Listed here are 8 nitrogen vacancies with their defect formation energy and maximum gap near the Fermi level, each obtained from a PBE calculation in Quantum ESPRESSO 7.5.

| crystal | crystal structure | defect | defect formation energy (eV) | max. gap near the Fermi level (eV) |
|---|---|---|---|---|
| Si2CN4 | Aea2 | N vacancy (3-fold site), cell of 27 atoms | 5.0 | 1.401 |
| ScGaN2 | R-3m | N vacancy, +1% biaxial strain in the (0001) plane, cell of 27 atoms | 3.2 | 0.907 |
| Si3Ge3N8 | P-6 | N vacancy (next to 1 Ge and 2 Si), cell of 27 atoms | 4.2 | 0.691 |
| Sc2AlN3 | I4/mmm | N vacancy (next to 4 Al and 2 Sc), cell of 29 atoms | 2.7 | 0.430 |
| Ge2SnN4 | Imma | N vacancy (next to 3 Ge and 1 Sn), cell of 27 atoms | 1.3 | 0.402 |
| Y3GaN4 | P3m1 | N vacancy (site 3 of 4), cell of 31 atoms | 1.3 | 0.395 |
| Sc2GaN3 | Immm | N vacancy (site 2 of 2), cell of 29 atoms | 2.8 | 0.304 |
| GaIn5N6 | P3m1 | N vacancy (site 6 of 6), cell of 35 atoms | 1.7 | 0.290 |

- Among these crystals, the N vacancy in Si2CN4 has the largest maximum gap near the Fermi level (1.401 eV) and the N vacancy in GaIn5N6 the smallest (0.290 eV).
- With some exceptions, the crystals whose defect formation energy is higher also show a larger maximum gap near the Fermi level.
- For the N vacancy in Sc2GaN3 and the N vacancy in Ge2SnN4, things go the other way: the N vacancy in Sc2GaN3 leads in defect formation energy with 2.8 eV against 1.3 eV, but its maximum gap near the Fermi level is smaller, at 0.304 eV compared with 0.402 eV.

In these results, defects are neutral and energies refer to atoms exchanged with the pure elements.